### Crystals that contain niobium: formation energy, density of states near the Fermi level, density and volume per atom

Below are 14 crystals that contain niobium with their formation energy, density of states near the Fermi level, density and volume per atom. I computed every value in GPAW at the PBEsol level.

| crystal | formation energy (eV/atom) | DOS within 0.2 eV of the Fermi level (states/eV per atom) | density (g/cm³) | volume per atom (Å³) |
|---|---|---|---|---|
| Ba2TiNbS6 (P-3m1) | -1.67 | 0.1 | 4.53 | 22.3 |
| NbAl (WC type) | -0.18 | 0.7 | 5.88 | 16.9 |
| Ti2NbN3 (Immm) | -1.68 | 0.4 | 6.57 | 9.7 |
| ZrNbMo2Si4 (Pmmm) | -0.30 | 0.6 | 6.64 | 15.3 |
| NbSbO4 (P-4m2) | -1.92 | 0.2 | 6.79 | 11.4 |
| MgNb3 (Cu3Au type) | 0.30 | 1.4 | 7.07 | 17.8 |
| NbWSi4 (Cmmm) | -0.51 | 0.3 | 7.74 | 13.9 |
| TaNb3Se6 (Pm) | -0.90 | 0.4 | 7.98 | 19.4 |
| NbPb2BiO6 (P4/mmm) | -1.48 | 0.2 | 9.05 | 14.9 |
| TaNb3Sb2As2 (Cm) | -0.42 | 0.2 | 9.38 | 18.9 |
| ScHf2Nb (Pmm2) | 0.10 | 0.9 | 9.88 | 20.8 |
| Nb6InTl (Pm-3) | 0.05 | 1.5 | 9.99 | 18.2 |
| TaNbMo2 (C2/m) | -0.09 | 0.7 | 11.86 | 16.3 |
| Ta2NbRu4W (P4mm) | -0.13 | 0.9 | 14.13 | 15.3 |

I find the highest density of states near the Fermi level for Nb6InTl (1.5 states/eV per atom) and the lowest density of states near the Fermi level for Ba2TiNbS6 (0.1 states/eV per atom). I see a tendency for crystals with a higher density of states near the Fermi level to have a higher formation energy too, with some exceptions. Ti2NbN3 has a higher density of states near the Fermi level than TaNb3Sb2As2 (0.4 states/eV per atom against 0.2 states/eV per atom), yet its formation energy is lower (-1.68 eV/atom against -0.42 eV/atom).